Calculated values of maximum atomic spin moment and formation energy are given for 8 crystals of space group P-6m2. All calculations were carried out in GPAW at the PBE level.

```
crystal     max. spin moment of an atom (μB)  formation energy (eV/atom)
TaNbCo4                                0.809                       −0.19
Mn4AlInC2                              2.140                       −0.08
Cr3In2Fe3                              2.037                        0.27
MnFeNi2Ge2                             2.858                       −0.19
Mn2BiI                                 3.907                        0.24
Mn2CoCuGe2                             2.763                       −0.06
Fe3Se2S                                2.590                       −0.10
Mn4SbAs3                               2.973                       −0.14
```

Of the crystals listed, Mn2BiI has the largest maximum atomic spin moment, 3.907 μB, and TaNbCo4 has the smallest maximum atomic spin moment, 0.809 μB. No tendency linking the maximum atomic spin moment to the formation energy could be identified from these data. Separating the 5 crystals that contain manganese from the others gives mean maximum atomic spin moments of 2.928 μB and 1.812 μB, respectively.